### Maximum atomic spin moments of crystals of two elements

For 6 crystals of two elements, the maximum atomic spin moments below were calculated with PW91 in VASP. The structures were relaxed beforehand with PBEsol. Mean atomic masses are taken from the formula and were not calculated.

| crystal | structure | mean atomic mass (u) | max. spin moment of an atom (μB) |
|---|---|---|---|
| MnTe | NiAs type | 91.27 | 3.60 |
| FePt3 | P4/mmm | 160.27 | 3.16 |
| Co5Ir3 | Cmm2 | 108.92 | 1.24 |
| MnSe | NiAs type | 66.95 | 3.79 |
| Mn2O3 | Cmcm | 31.57 | 3.58 |
| MnO2 | rutile | 28.98 | 2.37 |

The maximum atomic spin moment ranges from 1.24 μB for Co5Ir3 to 3.79 μB for MnSe. Knowing the maximum atomic spin moment of a crystal in this table says little about its mean atomic mass. For MnTe and Mn2O3, the maximum atomic spin moment is close (3.60 μB, 3.58 μB), while the mean atomic mass is not (91.27 u, 31.57 u).